Listed below are 9 crystals with the Heusler structure together with their lattice parameter a, maximum atomic spin moment, density and minimum optical phonon frequency, as obtained from calculations with PBEsol in VASP 6.6.1.

```
crystal  a (Å)  max. spin moment of an atom (μB)  density (g/cm³)  min. optical phonon at Γ (cm⁻¹)
MnCu2Sb  6.193                               3.6              8.5                            114.7
MnNi2Hg  5.973                               3.5             11.6                            167.6
MnAlNi2  5.713                               3.3              7.1                            176.1
FeNi2Sb  5.922                               2.7              9.4                            136.5
FeCoNi2  5.563                               2.7              9.0                            154.2
MnAlCo2  5.624                               2.6              7.5                            246.1
MnBe2Co  5.248                               2.6              6.1                            253.7
ZnCo2As  5.709                               0.7              9.2                            179.9
Zn2RhRu  5.961                               0.5             10.5                            143.3
```

Among the entries, MnCu2Sb has the largest lattice parameter a, at 6.193 Å, and MnBe2Co has the smallest lattice parameter a, at 5.248 Å. The lattice parameter a and the minimum optical phonon frequency show a broad tendency to run in opposite directions. Crystals with a larger lattice parameter a mostly have a lower minimum optical phonon frequency.

A counterexample is provided by MnNi2Hg and FeNi2Sb. The former has the larger lattice parameter a, 5.973 Å as opposed to 5.922 Å, but the higher minimum optical phonon frequency, 167.6 cm⁻¹ as opposed to 136.5 cm⁻¹. For the rest of the table the mean lattice parameter a is 5.952 Å, whereas for the 4 crystals that contain cobalt it is 5.536 Å.